Log entry, films that contain sulfur: minimum direct gap and ionisation energy

Below are calculated minimum direct gap and ionisation energy for 7 films that contain sulfur. The method throughout is revPBE, and the code is GPAW 26.7.0. The crystal structures were relaxed beforehand with PBEsol, not with the method used for these values.

```
crystal,crystal structure,film,minimum direct gap (eV),ionisation energy (eV)
ZnHgS2(11-20),P3m1,7.9 Å,1.69,5.82
MgZnHgS3(11-20),P3m1,7.9 Å,1.98,6.00
ZrSO(001),P2_13,11.4 Å,2.00,4.61
CaYAsS(110),P4/mmm,11.4 Å,0.34,3.86
Zn4SeS3(11-20),P3m1,7.7 Å,2.67,6.00
PbS(001),rock salt,14.7 Å,0.77,4.10
Pb2SeS(11-20),R-3m,4.2 Å,1.88,4.68
```

The largest minimum direct gap belongs to Zn4SeS3(11-20), with 2.67 eV, and the smallest minimum direct gap to CaYAsS(110), with 0.34 eV. Crystals with a higher ionisation energy tend to have a larger minimum direct gap as well, though this is a tendency and not a strict rule. Take ZnHgS2(11-20) (ionisation energy 5.82 eV, minimum direct gap 1.69 eV) and ZrSO(001) (ionisation energy 4.61 eV, minimum direct gap 2.00 eV). The first has the higher ionisation energy, but its minimum direct gap is smaller, which goes against the trend. If we take only the 3 crystals that contain zinc, the minimum direct gap averages 2.11 eV. Over the remaining crystals it averages 1.25 eV.